## Band gap and ionisation energy for a set of films that contain magnesium: calculated values

This section reports calculated band gap and ionisation energy for 8 films that contain magnesium. All values were obtained with r2SCAN+D3(BJ) as implemented in VASP 6.6.1. Prior to these calculations, all structures were relaxed with PBEsol.

```
crystal         crystal structure                    film  band gap (eV)  ionisation energy (eV)
Li2MgPb(0001)            P6_3/mmc                   4.3 Å           0.56                     2.8
YbMg2Sb2(0001)              P-3m1                  22.2 Å           1.33                     3.9
MgS(110)                rock salt                   5.5 Å           1.31                     4.9
MgSnN2(11-20)                 R3m                   6.8 Å           0.64                     5.3
MgO(10-10)               wurtzite                  14.3 Å           3.51                     5.7
Mg2Si2SO5(100)                  –  12 Å, S at the surface           3.08                     6.1
MgSe(10-10)              wurtzite                  14.6 Å           3.23                     6.5
MgSiO3(100)                  C2/m                  20.7 Å           3.99                     6.8
```

At the two ends of the range in ionisation energy are Li2MgPb(0001), with 2.8 eV, and MgSiO3(100), with 6.8 eV. A higher ionisation energy mostly goes together with a larger band gap in this table. The tendency does not hold for MgSnN2(11-20) and YbMg2Sb2(0001): with 5.3 eV the ionisation energy of MgSnN2(11-20) is higher than the 3.9 eV of YbMg2Sb2(0001), while the band gap of MgSnN2(11-20), 0.64 eV, is smaller than that of YbMg2Sb2(0001), 1.33 eV.